## Calculated band gaps of crystals with the antifluorite structure

Listed below are 16 crystals with the antifluorite structure together with their band gaps, as calculated with r2SCAN+D3(BJ) in GPAW 26.7.0. All structures were first relaxed with r2SCAN and then used as they were. The mean atomic mass is not a result of the calculations. It follows directly from the chemical formula.

| crystal | mean atomic mass (u) | band gap (eV) |
|---|---|---|
| Mg2Pb | 85.27 | 0.30 |
| Ca2Si | 36.08 | 0.79 |
| Al2Pb | 87.05 | 0.00 |
| Cd2Pb | 144.01 | 0.00 |
| Ca2Pb | 95.79 | 0.91 |
| Mg2Sn | 55.77 | 0.23 |
| Na2Se | 41.65 | 2.66 |
| Li2Sn | 44.20 | 0.00 |
| Li2Se | 30.95 | 3.47 |
| Rb2S | 67.67 | 2.36 |
| In2Sn | 116.12 | 0.00 |
| Ag2Se | 98.24 | 0.00 |
| Mg2Si | 25.56 | 0.45 |
| Cu2Se | 68.69 | 0.00 |
| Mg2Ge | 40.41 | 0.42 |
| In2Pb | 145.61 | 0.00 |

The mean atomic mass and the band gap broadly run against each other: where the mean atomic mass is higher, the band gap is usually smaller. A counterexample is provided by Ca2Pb and Li2Sn. With a mean atomic mass of 95.79 u, Ca2Pb lies above Li2Sn at 44.20 u, but its band gap, at 0.91 eV, is larger than the 0.00 eV found for Li2Sn. A further exception involves Na2Se and Mg2Si: Na2Se has the higher mean atomic mass (41.65 u against 25.56 u), yet its band gap is larger than that of Mg2Si (2.66 eV against 0.45 eV). The 4 crystals that contain selenium have a mean band gap of 1.53 eV, the others one of 0.46 eV.